**Results for point defects in crystals that contain aluminium: distance to the site's neighbours and change in volume per atom**

For 10 point defects in crystals that contain aluminium, the following table gives the distance to the site's neighbours and change in volume per atom as calculated with PBE in VASP.

<table>
<tr><th>crystal</th><th>crystal structure</th><th>defect</th><th>mean distance to neighbours (Å)</th><th>change in volume (%)</th></tr>
<tr><td>Al3Cu2</td><td>P-3m1</td><td>16.7% Sn</td><td>2.954</td><td>7.8</td></tr>
<tr><td>Cr4AlGaC2</td><td>P-6m2</td><td>25% P</td><td>2.340</td><td>4.7</td></tr>
<tr><td>ScAlGaN3</td><td>P3m1</td><td>5.56% S</td><td>2.423</td><td>3.6</td></tr>
<tr><td>AlGa2Sb3</td><td>Cm</td><td>16.7% Te</td><td>2.806</td><td>2.9</td></tr>
<tr><td>Ti5Al2C3</td><td>R-3m</td><td>20% Nb</td><td>2.248</td><td>1.7</td></tr>
<tr><td>VAlFe2</td><td>Immm</td><td>12.5% Zn, +2% biaxial strain in the (110) plane</td><td>2.544</td><td>1.3</td></tr>
<tr><td>Al4CuRu</td><td>P4/mmm</td><td>25% Pt</td><td>2.629</td><td>0.9</td></tr>
<tr><td>Y3Sc2AlN6</td><td>P3m1</td><td>5.56% C</td><td>2.434</td><td>0.6</td></tr>
<tr><td>AlGa5Ru6</td><td>Pmmm</td><td>16.7% Cu</td><td>2.701</td><td>0.3</td></tr>
<tr><td>AlGaIn2Sb4</td><td>P-42m</td><td>12.5% Mg</td><td>2.797</td><td>-0.7</td></tr>
</table>

Across the table, the distance to the site's neighbours gives no clear indication of the change in volume per atom. AlGa2Sb3 with 16.7% Te and AlGaIn2Sb4 with 12.5% Mg have nearly the same distance to the site's neighbours, 2.806 Å and 2.797 Å, but their change in volume per atom differs clearly: 2.9 % against -0.7 %. The distance to the site's neighbours ranges from 2.248 Å for Ti5Al2C3 with 20% Nb to 2.954 Å for Al3Cu2 with 16.7% Sn.